The table lists 9 crystals of space group Pm-3m with their minimum direct gap, elastic constant C44, shear modulus and elastic constant C12, all calculated with LDA in GPAW 26.7.0.

```
crystal   minimum direct gap (eV)  C44 (GPa)  shear modulus (GPa)  C12 (GPa)
Sc3InN4                      0.61      155.0               145.64        122
Mg3ZnO4                      3.72      135.2               119.55        115
Mg3CdO4                      3.39      103.7                95.81        111
Ca3SbN                       0.29       54.6                56.82         28
Ca3BiN                       0.27       53.9                54.66         28
Ca3AsN                       0.57       51.9                58.94         24
Ca3PN                        0.63       51.0                60.00         23
Ca3PCl3                      1.46       21.9                31.54         14
Ca3AsCl3                     1.47       20.6                29.80         13
```

Knowing the minimum direct gap of a crystal in this set says little about its shear modulus. The largest minimum direct gap in the set belongs to Mg3ZnO4 at 3.72 eV, the smallest to Ca3BiN at 0.27 eV. The 5 crystals that contain nitrogen have a mean minimum direct gap of 0.47 eV, the others one of 2.51 eV.